## Crystals that contain tungsten: calculated mean nearest-neighbour distance, density and formation energy

Listed below are 6 crystals that contain tungsten together with their mean nearest-neighbour distance, density and formation energy, as calculated with r2SCAN+D3(BJ) in VASP 6.6.1. The mean atomic mass is not a result of the calculations. It follows directly from the chemical formula.

```
crystal     structure  mean nearest-neighbour distance (Å)  density (g/cm³)  formation energy (eV/atom)  mean atomic mass (u)
TaWTe2S2        P-6m2                                 2.60            8.544                     −0.6587                 114.0
WMo2S6          P-6m2                                 2.40            5.687                     −1.0215                  63.1
WMo2Se6            Cm                                 2.53            7.646                     −0.7059                  94.4
HfWSe2S2           Pm                                 2.49            7.722                     −1.0218                  97.4
W3MoTe2Se6       Pmm2                                 2.56            8.735                     −0.5023                 114.7
ZrWSe2S2           Pm                                 2.49            6.445                     −1.0466                  82.9
```

The crystals line up in the same sequence whether one sorts them by density or by mean atomic mass.